### Calculated gap between filled and empty levels and defect formation energy of point defects in crystals that contain hafnium

This page collects gap between filled and empty levels and defect formation energy for 18 point defects in crystals that contain hafnium. All values come from r2SCAN calculations in VASP.

| crystal | crystal structure | defect | gap between filled and empty levels (eV) | defect formation energy (eV) |
|---|---|---|---|---|
| Sr2HfSnO6 | C2/m | O vacancy (3-fold site), cell of 29 atoms | 3.45 | 5.25 |
| HfTi3O8 | C222 | Xe interstitial, cell of 37 atoms | 2.76 | 8.38 |
| HfWO5 | C2/m | Xe interstitial, cell of 29 atoms | 1.87 | 3.44 |
| HfTi2Si3C6 | P31m | Hf-on-Ti antisite, cell of 36 atoms | 1.34 | 0.36 |
| HfSn3O8 | Pmmm | O vacancy (site 2 of 4), cell of 23 atoms | 1.26 | 4.73 |
| SrHfO3 | Pnma | O vacancy (site 1 of 2), cell of 39 atoms | 1.17 | 7.30 |
| HfSeS | – | S-on-Se antisite, sheet, cell of 36 atoms | 1.14 | -0.42 |
| Zr2HfTiO8 | I-4 | Hf vacancy, cell of 47 atoms | 1.03 | 17.34 |
| Hf3SnSe2S6 | – | Se-on-S antisite (next to 2 Hf and 1 Sn), sheet, cell of 36 atoms | 0.34 | 0.30 |
| ZrHf2N4 | Cmcm | Hf-on-Zr antisite, cell of 42 atoms | 0.29 | -0.07 |
| HfSn3SeS7 | R3m | S vacancy (site 1 of 3), cell of 23 atoms | 0.16 | 1.71 |
| HfSn3S8 | R-3m | Sn-on-S antisite (next to 3 Sn), cell of 24 atoms | 0.00 | 1.30 |
| Mg2HfGeO6 | R3 | Ge vacancy, cell of 39 atoms | 0.00 | 10.93 |
| HfSnS4 | Imma | H interstitial, cell of 25 atoms | 0.00 | 0.26 |
| HfO2 | Pca2_1 | H interstitial, cell of 25 atoms | 0.00 | 3.23 |
| Ba3HfSn2O9 | P4/mmm | H interstitial, cell of 31 atoms | 0.00 | 2.14 |
| HfPdSn | half-Heusler | Sn vacancy, cell of 23 atoms | 0.00 | 4.30 |
| Hf3N4 | I-43d | Li interstitial, cell of 29 atoms | 0.00 | 4.13 |

In this table, defect formation energy and gap between filled and empty levels show no clear relation. Averaging the defect formation energy gives 6.97 eV over the 9 crystals that contain oxygen and 1.32 eV over the others.